We used tblite with GFN1-xTB to calculate the maximum gap near the Fermi level, distance to the site's neighbours and change in volume per atom of 8 point defects in crystals that contain carbon. The table shows the values.

| crystal | crystal structure | defect | max. gap near the Fermi level (eV) | mean distance to neighbours (Å) | change in volume (%) |
|---|---|---|---|---|---|
| C | R-3m | O-doped, cell of 32 atoms | 0.443 | 1.4562 | -0.10 |
| SiGe5C6 | P31m | 6.67% Al | 0.875 | 2.0640 | 0.31 |
| Si4SnC5 | R3m | 6.67% B | 1.330 | 2.0112 | 1.39 |
| Si6SnC7 | R3m | 4.76% N | 1.464 | 1.9516 | -0.52 |
| Si5SnC6 | P3m1 | N-doped, cell of 36 atoms | 1.767 | 1.9414 | -0.51 |
| SiC | I-4m2 | 12.5% B, +1% biaxial strain in the (001) plane | 1.914 | 1.7915 | -3.20 |
| Si3SnC4 | P-43m | Bi-doped, cell of 64 atoms | 2.162 | 2.1637 | 0.49 |
| GeC | P3m1 | Al-doped, cell of 30 atoms | 2.812 | 2.0459 | 0.25 |

- The largest change in volume per atom in the table is that of Si4SnC5 with 6.67% B, 1.39 %. The smallest is that of SiC with 12.5% B, -3.20 %.
- Where the distance to the site's neighbours is larger, the change in volume per atom is usually larger too.
- An exception is SiGe5C6 with 6.67% Al. Its distance to the site's neighbours is larger than that of Si4SnC5 with 6.67% B (2.0640 Å against 2.0112 Å), but its change in volume per atom is smaller: 0.31 % against 1.39 %.